The table lists the minimum direct gaps of 14 crystals of space group Cm, calculated with r2SCAN in VASP. Values of mean atomic mass follow from each formula and are not outputs of the calculations.

\begin{tabular}{lrr}
\hline
crystal & minimum direct gap (eV) & mean atomic mass (u) \\
\hline
Sc3AlB2N6 & 2.602 & 22 \\
CaVAsO6 & 2.602 & 29 \\
Al6GaP7 & 2.234 & 32 \\
MgTiS3 & 0.314 & 34 \\
MgZn2O3 & 1.964 & 34 \\
Y3Sc4N7 & 1.087 & 39 \\
ScAl2B5As8 & 0.401 & 47 \\
Y2AlIn3N6 & 1.018 & 53 \\
CdGe2SnN4 & 0.968 & 54 \\
Lu2ScNbO7 & 4.608 & 55 \\
ZnCd3S4 & 1.734 & 66 \\
La3LuO6 & 4.362 & 69 \\
MgCd2HgS4 & 1.519 & 72 \\
Cd2TeSe & 0.926 & 108 \\
\hline
\end{tabular}

Of all entries, Lu2ScNbO7 has the largest minimum direct gap, 4.608 eV, and MgTiS3 the smallest, 0.314 eV. In this table, mean atomic mass and minimum direct gap show no clear relation. Almost the same mean atomic mass (54 u for CdGe2SnN4, 55 u for Lu2ScNbO7) goes with a clearly different minimum direct gap (0.968 eV against 4.608 eV). The mean minimum direct gap is 3.384 eV among the 4 crystals that contain oxygen and 1.280 eV among the others.